## Crystals of three elements: elastic constant C12, Young's modulus, mean nearest-neighbour distance and elastic constant C11

For 11 crystals of three elements, the elastic constant C12, Young's modulus, mean nearest-neighbour distance and elastic constant C11 given here were calculated with PET-MAD-S 1.6, using UPET 0.3.1.

| crystal | structure | C12 (GPa) | Young's modulus (GPa) | mean nearest-neighbour distance (Å) | C11 (GPa) |
|---|---|---|---|---|---|
| MgPbS2 | R-3m | 39.0 | 93.5 | 2.74 | 105.6 |
| BaAlGe | P-6m2 | 28.6 | 87.5 | 2.88 | 107.8 |
| KLuF4 | R-3m | 53.5 | 78.7 | 2.26 | 111.3 |
| BaSrGe6 | Fm-3m | 34.0 | 74.7 | 3.21 | 82.7 |
| SiGe4Sn3 | P-43m | 40.9 | 74.4 | 2.52 | 82.6 |
| Si7Ge2Sn7 | P3m1 | 36.2 | 73.3 | 2.53 | 96.1 |
| ScGaSb2 | R-3m | 43.9 | 66.8 | 2.90 | 88.8 |
| AlIn2Sb3 | I-4m2 | 20.6 | 58.1 | 2.76 | 80.5 |
| Al6CuIr | P-6m2 | 148.5 | 46.6 | 2.50 | 151.4 |
| LuAgS2 | R-3m | 63.3 | 44.6 | 2.72 | 141.1 |
| In2TeS2 | I4_1md | 9.7 | 30.0 | 2.53 | 39.0 |

The elastic constant C12 ranges from 9.7 GPa for In2TeS2 to 148.5 GPa for Al6CuIr. The elastic constant C12 and the elastic constant C11 tend to rise together: a higher elastic constant C12 usually comes with a higher elastic constant C11. Not every pair follows the pattern. For SiGe4Sn3 and BaAlGe, the elastic constants C12 are 40.9 GPa and 28.6 GPa, so SiGe4Sn3 has the higher elastic constant C12, yet the elastic constants C11 are 82.6 GPa and 107.8 GPa, and the elastic constant C11 of SiGe4Sn3 is the lower one.